Runs in VASP with PBE+D3(BJ) gave the density and mean nearest-neighbour distance of the 7 crystals that contain tantalum listed in the table.

```
crystal	structure	density (g/cm³)	mean nearest-neighbour distance (Å)
TaMo3S8	Imm2	5.71	2.4099
TaS2	fluorite	7.64	2.5865
Ta2PIN2	Pc	7.85	2.2559
TaMo3Te3Se5	Pm	7.93	2.5883
TaAsCl	R3m	8.37	2.6174
TaPI	P3m1	8.45	2.5985
Ta2Te3Se	P3m1	9.42	2.7248
```

A larger mean nearest-neighbour distance tended to go with a higher density in this table. TaMo3S8 and Ta2PIN2 were one exception. Although TaMo3S8 had the larger mean nearest-neighbour distance (2.4099 Å, against 2.2559 Å for Ta2PIN2), its density of 5.71 g/cm³ was lower than the 7.85 g/cm³ of Ta2PIN2.